## Table of maximum gap near the Fermi level and maximum atomic spin moment: point defects in crystals that contain lutetium

Using CP2K, the maximum gap near the Fermi level and maximum atomic spin moment of 9 point defects in crystals that contain lutetium were calculated with PBE. The results are set out in the table below.

```
crystal    crystal structure                                             defect  max. gap near the Fermi level (eV)  max. spin moment of an atom (μB)
LuVO4                 I4_1/a                   H interstitial, cell of 25 atoms                               2.227                               1.0
LuTaO4                  P2/c                         Zr-doped, cell of 24 atoms                               4.246                               0.2
LuY2ScO6                  R3                         Cd-doped, cell of 40 atoms                               3.966                               0.1
LuYAl2O6                Imm2                         Zr-doped, cell of 40 atoms                               3.864                               0.9
LuScB2O6                 R-3                         Ti-doped, cell of 40 atoms                               2.876                               1.0
LuYTa2O8                  C2  Lu-on-Ta antisite (site 1 of 2), cell of 24 atoms                               3.850                               0.6
LaLuO3                  P3m1                         Hf-doped, cell of 30 atoms                               2.856                               0.3
LuScTa2O8                 P2                         Mo-doped, cell of 24 atoms                               2.390                               0.9
LaLuTa2O8                 C2                         Hf-doped, cell of 24 atoms                               3.946                               0.2
```

The maximum gap near the Fermi level ranges from 2.227 eV for the H interstitial in LuVO4 to 4.246 eV for Zr-doped LuTaO4. Crystals with a larger maximum atomic spin moment mostly have a smaller maximum gap near the Fermi level. The tendency has exceptions. One is Zr-doped LuYAl2O6, which has a larger maximum atomic spin moment than Hf-doped LaLuO3 (0.9 μB against 0.3 μB) but a maximum gap near the Fermi level of 3.864 eV, larger than the 2.856 eV of Hf-doped LaLuO3. The comparison of Ti-doped LuScB2O6 with Mo-doped LuScTa2O8 provides a further case. For Ti-doped LuScB2O6 the maximum atomic spin moment is 1.0 μB, which is larger than the 0.9 μB found for Mo-doped LuScTa2O8, and yet the maximum gap near the Fermi level of Ti-doped LuScB2O6, at 2.876 eV, is larger than that of Mo-doped LuScTa2O8, at 2.390 eV. The 3 crystals that contain yttrium have a mean maximum gap near the Fermi level of 3.893 eV, the others one of 3.090 eV.